Calculated values of formation energy, bulk modulus and Young's modulus, crystals that contain aluminium

Values of formation energy, bulk modulus and Young's modulus were calculated for 12 crystals that contain aluminium using PBE in VASP 6.6.1 and are tabulated here. Unlike the other columns, the mean atomic mass follows from the formula alone.

| crystal | structure | mean atomic mass (u) | formation energy (eV/atom) | bulk modulus (GPa) | Young's modulus (GPa) |
|---|---|---|---|---|---|
| Sc2Al2InN5 | C2/m | 33 | -1.077 | 199 | 321.68 |
| Al2GaIn3N6 | C2/m | 46 | -0.135 | 193 | 281.34 |
| ZnAl6SiN8 | Pm | 23 | -1.240 | 192 | 294.56 |
| Y2ScAlN4 | I4/mmm | 38 | -1.375 | 173 | 306.08 |
| AlRh | R-3m | 65 | -0.710 | 170 | 178.02 |
| BeAl2Ni3 | P-3m1 | 40 | -0.549 | 163 | 156.84 |
| Mg4NbAlO8 | I-4 | 25 | -2.715 | 97 | 91.23 |
| Sc4Al3Ru | Im-3m | 45 | -0.496 | 94 | 139.12 |
| Al3AsP2 | Cmc2_1 | 36 | -0.577 | 76 | 108.98 |
| Al2InP3 | Imm2 | 44 | -0.492 | 74 | 104.49 |
| Al2GaIn2P5 | Cm | 51 | -0.414 | 71 | 101.97 |
| AlIn3Sb2P2 | Amm2 | 85 | -0.163 | 49 | 64.87 |

Across the table, Sc2Al2InN5 is at the top end of the Young's modulus range with 321.68 GPa, and AlIn3Sb2P2 is at the bottom end with 64.87 GPa. There is a positive tendency: where the bulk modulus is higher, the Young's modulus is usually higher. Al2GaIn3N6 is an exception to this: its bulk modulus is higher than that of Y2ScAlN4 (193 GPa against 173 GPa), yet its Young's modulus is lower (281.34 GPa against 306.08 GPa). A mean Young's modulus of 300.91 GPa is found for the 4 crystals that contain nitrogen. The other crystals average 118.19 GPa.